Calculated values of the defect formation energy and maximum shift of a host atom are reported for 17 point defects in crystals that contain zinc. All calculations were performed with SevenNet at the SevenNet-0+D3(BJ) level.

\begin{tabular}{lrrrr}
\hline
crystal & crystal structure & defect & defect formation energy (eV) & max. shift of a host atom (Å) \\
\hline
MgZn2Sn3O6 & Pm & O interstitial, cell of 25 atoms & -2.93 & 1.73 \\
ZnSe & zinc blende & Li interstitial, cell of 33 atoms & -0.92 & 0.07 \\
Zn3CdHg3Te7 & R3m & Zn-on-Hg antisite (site 2 of 3), cell of 42 atoms & -0.61 & 0.18 \\
ZnCdSe2 & Pmc2\_1 & Cd interstitial, cell of 33 atoms & 1.34 & 0.22 \\
ZnGeAs2 & I-42d & Ge vacancy, cell of 31 atoms & 1.84 & 0.50 \\
ZnGeN2 & R-3m & Ge-on-Zn antisite, cell of 28 atoms & 2.38 & 0.06 \\
ZnCdO2 & R3m & O vacancy (next to 3 Cd and 1 Zn), cell of 27 atoms & 2.51 & 0.34 \\
ZnH2O2 & – & H vacancy, sheet, cell of 34 atoms & 2.89 & 0.13 \\
MgZn2CdS4 & P3m1 & Cd vacancy, +1.5\% biaxial strain in the (0001) plane, cell of 31 atoms & 3.13 & 0.29 \\
MgZn4SeS4 & R3m & S vacancy (site 3 of 4), cell of 29 atoms & 4.19 & 0.54 \\
Mg3ZnO4 & Pm-3m & Zn vacancy, cell of 31 atoms & 4.49 & 0.11 \\
InGaZnO4 & R3m & O vacancy (next to 3 In and 1 Zn), cell of 27 atoms & 4.76 & 0.38 \\
Mg3Zn4O7 & R3m & O vacancy (site 1 of 7), cell of 41 atoms & 4.99 & 0.18 \\
ZnSiO3 & Imm2 & Zn vacancy, cell of 29 atoms & 5.00 & 0.23 \\
ZnAl2S4 & spinel & Al vacancy, cell of 27 atoms & 5.60 & 0.11 \\
Zn3CdO4 & P3m1 & Zn vacancy (site 1 of 3), cell of 31 atoms & 5.75 & 0.22 \\
Mg3Zn2O5 & C2/m & O vacancy (next to 5 Mg and 1 Zn), cell of 29 atoms & 6.78 & 0.60 \\
\hline
\end{tabular}

- With 1.73 Å, the maximum shift of a host atom of the O interstitial in MgZn2Sn3O6 is the largest in the set. The smallest maximum shift of a host atom, 0.06 Å, is calculated for the Ge-on-Zn antisite in ZnGeN2.
- No clear relation between defect formation energy and maximum shift of a host atom is apparent in this set.
- A mean maximum shift of a host atom of 0.57 Å is found for the 6 crystals that contain magnesium, and of 0.22 Å for the others.